For 10 crystals that contain indium, the mean nearest-neighbour distance and density were calculated with PBE in GPAW and collected in the table below. Mean atomic masses were taken from the composition given by each formula and were not part of the calculated results.

| crystal | structure | mean nearest-neighbour distance (Å) | density (g/cm³) | mean atomic mass (u) |
|---|---|---|---|---|
| LiInSe2 | R3m | 2.551 | 4.297 | 69.93 |
| Ga4InAs5 | Imm2 | 2.512 | 5.100 | 76.83 |
| Ga2InAs3 | Cm | 2.524 | 5.146 | 79.84 |
| GaIn2Sb3 | Pm | 2.765 | 5.413 | 110.77 |
| VInC2 | P6_3mc | 1.966 | 5.549 | 47.45 |
| NbInO4 | P2_1/c | 2.011 | 6.447 | 45.29 |
| InCdSn2 | Heusler | 3.258 | 7.244 | 116.16 |
| LaInPdO4 | I4mm | 2.169 | 7.258 | 60.59 |
| MnCr3GaIn | P4mm | 2.495 | 8.127 | 65.91 |
| InCu4Bi | P-6m2 | 2.601 | 9.269 | 96.33 |

The highest density was calculated for InCu4Bi, at 9.269 g/cm³, and the lowest density for LiInSe2, at 4.297 g/cm³. The density of a crystal here gave no useful indication of its mean nearest-neighbour distance. InCdSn2 and LaInPdO4 had nearly the same density, 7.244 g/cm³ and 7.258 g/cm³, but clearly different values of mean nearest-neighbour distance, 3.258 Å and 2.169 Å.